The following table reports calculated volume per atom, density and refractive index for 8 crystals that contain scandium, obtained with r2SCAN in the unnamed plane-wave code. The column for the mean atomic mass contains values derived from the chemical formulae, not from the calculations.

| crystal | structure | volume per atom (Å³) | density (g/cm³) | mean atomic mass (u) | long-wavelength refractive index |
|---|---|---|---|---|---|
| Y2Sc3In3N8 | Pmm2 | 12.689 | 6.291 | 48.07 | 2.9 |
| Y2Sc2Ga3N7 | Imm2 | 11.584 | 5.887 | 41.07 | 3.0 |
| YSc2GaN4 | R3m | 11.662 | 5.421 | 38.07 | 3.0 |
| Sc2GaN3 | P-3m1 | 10.700 | 5.216 | 33.61 | 2.9 |
| ScAlGa2N4 | P-42m | 11.864 | 4.678 | 33.43 | 2.3 |
| ScAlN2 | C2/m | 9.943 | 4.173 | 24.99 | 2.7 |
| ScInF6 | R-3 | 15.323 | 3.708 | 34.22 | 1.5 |
| ScAlCuAgS4 | I-4 | 20.947 | 3.682 | 46.45 | 2.5 |

The density and the refractive index are positively correlated: where the density is higher, the refractive index is usually higher too. For Y2Sc3In3N8 and YSc2GaN4 the trend is reversed: Y2Sc3In3N8 has the higher density of the two (6.291 g/cm³ against 5.421 g/cm³), while its refractive index is lower (2.9 against 3.0). For the 3 crystals that contain yttrium, we obtain a mean refractive index of 3.0, while the rest average 2.4. The density of ScInF6 (3.708 g/cm³) is close to that of ScAlCuAgS4 (3.682 g/cm³), while the refractive index of ScInF6 (1.5) departs clearly from that of ScAlCuAgS4 (2.5).